### Calculated density, volume per atom and minimum direct gap of crystals of space group P-43m

The table below lists the density, volume per atom and minimum direct gap of 11 crystals of space group P-43m, all calculated with PBE+D3(BJ) in CP2K.

| crystal | density (g/cm³) | volume per atom (Å³) | minimum direct gap (eV) |
|---|---|---|---|
| Zn4Te3S | 5.37 | 26.1 | 1.1 |
| Cu4SO | 5.19 | 16.1 | 1.1 |
| In4AsP3 | 4.91 | 26.5 | 0.3 |
| GaIn3P4 | 4.58 | 24.4 | 0.7 |
| Ga4AsP3 | 4.41 | 21.0 | 1.3 |
| GaAl3N4 | 4.01 | 10.7 | 3.5 |
| Li7AgO4 | 3.32 | 9.2 | 2.6 |
| Mg4GeBr4 | 3.10 | 29.2 | 0.7 |
| Al4SbP3 | 3.02 | 22.2 | 0.5 |
| Ca4GeBr4 | 2.92 | 34.9 | 0.4 |
| NaLi7O4 | 2.15 | 8.7 | 4.7 |

Of all the crystals in the table, Ca4GeBr4 shows the largest volume per atom (34.9 Å³) and NaLi7O4 the smallest (8.7 Å³). In general, a larger minimum direct gap goes along with a smaller volume per atom in this set. Zn4Te3S and Al4SbP3 go against this: Zn4Te3S has the larger minimum direct gap of the two (1.1 eV against 0.5 eV), yet its volume per atom is larger (26.1 Å³ against 22.2 Å³). A mean volume per atom of 11.3 Å³ is found for the 3 crystals that contain oxygen, against 24.4 Å³ for all other entries.